The table below lists the minimum optical phonon frequency, mean nearest-neighbour distance, band gap and density of 15 crystals of three elements. All values were calculated with rVV10 in Quantum ESPRESSO.

```
crystal                min. optical phonon at Γ (cm⁻¹)  mean nearest-neighbour distance (Å)  band gap (eV)  density (g/cm³)
GeBi4Te7 (P-3m1)                                  10.0                               3.1229            0.4             7.20
Y2Ge2Te5 (P-3m1)                                 −42.4                               3.0336            0.9             5.51
Pb2SeS (P4/nmm)                                   18.4                               3.0181            0.4             7.56
Au2Ge2Te5 (P-3m1)                                −40.1                               2.9614            0.0             7.97
WMoTe4 (P-6m2)                                    22.4                               2.7757            0.7             8.18
W2Te3Se (P3m1)                                    21.6                               2.7140            0.6             9.09
HfPtSi (half-Heusler)                            174.8                               2.6636            1.2            11.46
NaNbS2 (P6_3/mmc)                                 56.3                               2.6024            0.6             4.10
WMoSe4 (P-6m2)                                    23.3                               2.5703            0.8             7.76
Ge2SeS (Pmn2_1)                                   32.1                               2.5417            1.0             4.52
Rb2CaH4 (I4/mmm)                                  60.9                               2.4204            3.2             2.47
NaYF4 (R-3m)                                     106.5                               2.2713            6.4             3.71
Al2PN (R3m)                                      153.9                               2.0504            0.0             2.64
SrRu2O6 (P-31m)                                  106.5                               2.0233            0.0             5.14
AlB2N3 (Fmm2)                                     95.9                               1.5248            3.0             2.40
```

- The highest minimum optical phonon frequency in the table belongs to HfPtSi (174.8 cm⁻¹). The lowest minimum optical phonon frequency belongs to Y2Ge2Te5 (−42.4 cm⁻¹).
- The mean nearest-neighbour distance and the minimum optical phonon frequency tend to run in opposite directions here. Where the mean nearest-neighbour distance is larger, the minimum optical phonon frequency is mostly lower.
- One exception is HfPtSi. Its mean nearest-neighbour distance is larger than that of Rb2CaH4 (2.6636 Å against 2.4204 Å), yet its minimum optical phonon frequency is higher (174.8 cm⁻¹ against 60.9 cm⁻¹).
- Averaged over the 5 crystals that contain tellurium, the minimum optical phonon frequency is −5.7 cm⁻¹, compared with 82.9 cm⁻¹ for the rest.

When checking the phonon frequencies below, look first for negative entries. Each of them marks an imaginary frequency, which means the structure is not stable in the form listed.